Each row of the table is one of 10 films with (100) faces, and the columns give its work function and density of states near the Fermi level. The numbers were calculated in VASP with r2SCAN. All crystal structures were first relaxed with PBEsol, and the calculations were then done on those structures.

```
crystal,crystal structure,film,work function (eV),DOS within 0.2 eV of the Fermi level (states/eV per atom)
Co2NiSi6(100),I4/mmm,3.8 Å,4.82,0.43
Al6Co2RhRu3(100),P2/m,18.6 Å,4.79,0.55
TiCoSi(100),Pnma,6.1 Å,4.71,0.81
Pd2SiGe(100),P2_1,9.9 Å,4.60,0.33
InPd2Sb(100),Pmn2_1,5.9 Å,4.56,0.53
CuAgSn(100),I4/mmm,8.2 Å,4.39,0.34
TiNbSi3Ge(100),C2,8.4 Å,4.33,0.52
CeNi2Ge2(100),I4/mmm,4.1 Å,4.15,1.78
Al4Ni3Pt(100),Cmmm,5.8 Å,4.12,0.47
BaNiS2(100),P4/nmm,8.7 Å,3.98,0.66
```

We see no clear connection between the density of states near the Fermi level and the work function of these crystals. The 3 crystals that contain cobalt have a mean work function of 4.77 eV. The others have a mean of 4.30 eV. The work function ranges from 3.98 eV for BaNiS2(100) to 4.82 eV for Co2NiSi6(100).